## A table of elastic constant C13, elastic constant C11, effective electron mass and shear modulus for crystals that contain sulfur

In this section we turn to 9 crystals that contain sulfur, whose elastic constant C13, elastic constant C11, effective electron mass and shear modulus were calculated with PBE+D3(BJ) using the unnamed code and are set out in the table below.

| crystal | structure | C13 (GPa) | C11 (GPa) | electron mass (mₑ) | shear modulus (GPa) |
|---|---|---|---|---|---|
| InS | P6_3/mmc | 13.40 | 73.2 | 0.1 | 16.1 |
| GaTlS2 | P-6m2 | 12.30 | 77.1 | 0.1 | 16.5 |
| WSeS | P-3m1 | 11.79 | 226.0 | 0.5 | 46.5 |
| MoSeS | R3m | 17.33 | 209.0 | 0.6 | 42.8 |
| Bi3SbS6 | R-3m | 21.10 | 96.7 | 0.2 | 24.0 |
| Al2SeS2 | P-3m1 | 8.89 | 117.5 | 0.2 | 20.4 |
| Zr2SeS3 | P3m1 | 9.14 | 129.8 | 0.6 | 27.1 |
| BiSbTe2S | R3m | 27.24 | 80.8 | 0.2 | 23.9 |
| MoTeS | R3m | 21.87 | 179.9 | 0.5 | 40.6 |

A tendency can be seen between the two properties, in that a higher shear modulus usually comes with a higher elastic constant C11. Compare Bi3SbS6 and Al2SeS2. Although the shear modulus of Bi3SbS6 is higher (24.0 GPa against 20.4 GPa), its elastic constant C11 (96.7 GPa) is lower than the 117.5 GPa of Al2SeS2.